**Computed maximum zone-centre phonon frequency without LO shift, lattice parameter a and density for a set of crystals with the rock-salt structure**

Calculations with PET-OMat-S in UPET give the maximum zone-centre phonon frequency without LO shift, lattice parameter a and density of the 11 crystals with the rock-salt structure listed below.

| crystal | max. phonon at Γ, no LO shift (cm⁻¹) | a (Å) | density (g/cm³) |
|---|---|---|---|
| NbC | 476 | 4.5046 | 7.62 |
| ZrC | 360 | 4.7096 | 6.56 |
| MoN | 209 | 4.3398 | 8.94 |
| GeC | 201 | 4.3807 | 6.69 |
| LiI | 120 | 6.0165 | 4.08 |
| TbN | 115 | 4.9433 | 9.51 |
| EuTe | 106 | 6.5542 | 6.60 |
| SnP | 96 | 5.5977 | 5.67 |
| SnAs | 80 | 5.7966 | 6.60 |
| SnSb | 70 | 6.1794 | 6.77 |
| SnBi | 67 | 6.3549 | 8.48 |

There is a tendency for the lattice parameter a to be smaller in crystals whose maximum zone-centre phonon frequency without LO shift is higher. The tendency does not hold for NbC and MoN. The maximum zone-centre phonon frequency without LO shift of NbC is higher (476 cm⁻¹ against 209 cm⁻¹), but its lattice parameter a is larger (4.5046 Å against 4.3398 Å). Another exception: ZrC has a higher maximum zone-centre phonon frequency without LO shift than GeC (360 cm⁻¹ against 201 cm⁻¹), yet its lattice parameter a is larger, 4.7096 Å compared with 4.3807 Å.